For 11 crystals of the WC type, the density of states near the Fermi level and Fermi velocity were calculated with LDA using FLEUR MaX-R8.1. The values are given below. Prior to these calculations, the geometries were relaxed using another method, PBE. Unlike the other columns, the mean atomic mass is taken from the formula rather than from the calculations.

| crystal | DOS within 0.2 eV of the Fermi level (states/eV per atom) | mean Fermi velocity (×10⁵ m/s) | mean atomic mass (u) |
|---|---|---|---|
| LuHf | 1.291 | 2.719 | 177 |
| NiPt | 1.861 | 2.377 | 127 |
| HfGa | 1.069 | 3.883 | 124 |
| MgHf | 0.729 | 3.628 | 101 |
| CoAg | 1.370 | 2.681 | 83 |
| CoRh | 1.412 | 3.053 | 81 |
| AlAg | 0.263 | 9.805 | 67 |
| MoN | 0.556 | 6.168 | 55 |
| GaP | 0.425 | 10.186 | 50 |
| GaN | 0.297 | 5.016 | 42 |
| TiAl | 1.308 | 2.855 | 37 |

In terms of Fermi velocity, GaP comes out on top with 10.186 ×10⁵ m/s, and NiPt at the bottom with 2.377 ×10⁵ m/s. A higher Fermi velocity mostly goes together with a lower density of states near the Fermi level in this table. A counterexample is given by CoRh and LuHf. Although CoRh has the higher Fermi velocity (3.053 ×10⁵ m/s against 2.719 ×10⁵ m/s), a higher density of states near the Fermi level is obtained for it (1.412 states/eV per atom against 1.291 states/eV per atom).